Calculated minimum direct gap and minimum optical phonon frequency for crystals that contain silicon

In this section we compare 19 crystals that contain silicon. With PBE in VASP, we calculate their minimum direct gap and minimum optical phonon frequency, which the table lists.

```
crystal    structure  minimum direct gap (eV)  min. optical phonon at Γ (cm⁻¹)
Zr2HfSiO8      P-4m2                      1.6                             -227
MgSiO3           R-3                      5.9                              271
KAgSiF6        F-43m                      3.3                              -39
Zn4SiSnO8      F-43m                      1.2                               69
Ru4Si3Ge          R3                      0.3                              145
MgSiAs2        I-42d                      1.3                               76
Si5Sn3         P-43m                      0.6                               70
SiGeO4        Pmn2_1                      2.6                              177
MgSc2SiO6      P-6m2                      2.1                              -36
TiSi2O6           C2                      4.1                               72
FeSi           P2_13                      0.2                              207
TiSi3O8         C2/m                      1.7                              126
Si9Ge            R3m                      1.3                               70
SiSn3O8          R-3                      1.1                               90
MgSiN2          P3m1                      1.5                              208
ZrHfSiO6        P3m1                      2.5                             -313
SiO2              C2                      5.6                               53
SiGeN2O           Cc                      3.7                              163
MgSiO3           R32                      5.1                              215
```

For this set of crystals, knowing the minimum direct gap tells us little about the minimum optical phonon frequency. At 271 cm⁻¹, the minimum optical phonon frequency of MgSiO3 (R-3) is the highest minimum optical phonon frequency in the table. The lowest minimum optical phonon frequency belongs to ZrHfSiO6, with -313 cm⁻¹. The table reports imaginary frequencies with a minus sign. Such a frequency tells us that this form of the structure is not stable. Calculations of this kind do not show whether all of these crystals can be made, and some of them exist only on paper.